The following data cover 12 point defects in crystals that contain tin. Their distance to the site's neighbours and change in volume per atom were calculated with MACE-MPA-0, using MACE.

| crystal | crystal structure | defect | mean distance to neighbours (Å) | change in volume (%) |
|---|---|---|---|---|
| AuSn4 | Ccce | 25% Ag | 2.9386 | 0.24 |
| Ti2Sn | P6_3/mmc | 6.25% Sb | 2.9217 | -0.10 |
| MgZnSn4O10 | Amm2 | 10% N | 2.1243 | 0.58 |
| Si5Ge3SnC3 | P3m1 | As-doped, cell of 36 atoms | 2.4013 | 0.01 |
| LiAg2Sn | Heusler | 12.5% Cd | 2.9412 | 1.97 |
| Si7SnC8 | R3m | 12.5% B | 1.9854 | 2.34 |
| ZnSnO3 | R3c | Si-doped, cell of 40 atoms | 1.8718 | -3.00 |
| Pt3Sn | Cmmm | Al-doped, −1.5% biaxial strain in the (110) plane, cell of 32 atoms | 2.7874 | -1.18 |
| La3Sn4 | Cmcm | Ge-doped, cell of 28 atoms | 3.2445 | -1.25 |
| ZnNiSn2 | P-3m1 | 16.7% Ag, −2% biaxial strain in the (0001) plane | 2.8058 | 1.01 |
| Sn | I4_1/amd | 12.5% Al | 2.9645 | -4.82 |
| TiCo2Sn | Heusler | 12.5% Mo | 2.6097 | 0.17 |

Judged from this table, distance to the site's neighbours and change in volume per atom are not related in any obvious manner. A nearly identical distance to the site's neighbours need not mean a similar change in volume per atom, as LiAg2Sn with 12.5% Cd (2.9412 Å, 1.97 %) and Sn with 12.5% Al (2.9645 Å, -4.82 %) show.